This brief covers 6 crystals of space group P-1. Their lattice parameter b, Young's modulus, minimum direct gap and effective electron mass, as listed in the table, were calculated with HSE06+D3(BJ) in the unnamed code.

```
crystal            b (Å)  Young's modulus (GPa)  minimum direct gap (eV)  electron mass (mₑ)
C4S3Br4           8.1216                  12.77                     2.61               1.499
HgH4C3NCl2        8.0667                  14.18                     4.18               1.811
SnAs2H22C16Br6F2  8.8419                   8.18                     3.06               1.562
PH2SeC8F3         6.1553                  15.62                     2.17               3.384
PH13C16O2         9.0236                  12.15                     1.85               2.180
HgH4C3Br2N        8.3013                  12.63                     3.94               1.280
```

Young's modulus and lattice parameter b broadly run against each other in this set, with a higher Young's modulus usually matched by a smaller lattice parameter b. PH13C16O2 and SnAs2H22C16Br6F2 run against this tendency. The Young's modulus of PH13C16O2 is higher (12.15 GPa against 8.18 GPa), yet its lattice parameter b is larger (9.0236 Å against 8.8419 Å). Among the crystals listed, PH2SeC8F3 has the highest Young's modulus (15.62 GPa) and SnAs2H22C16Br6F2 the lowest (8.18 GPa).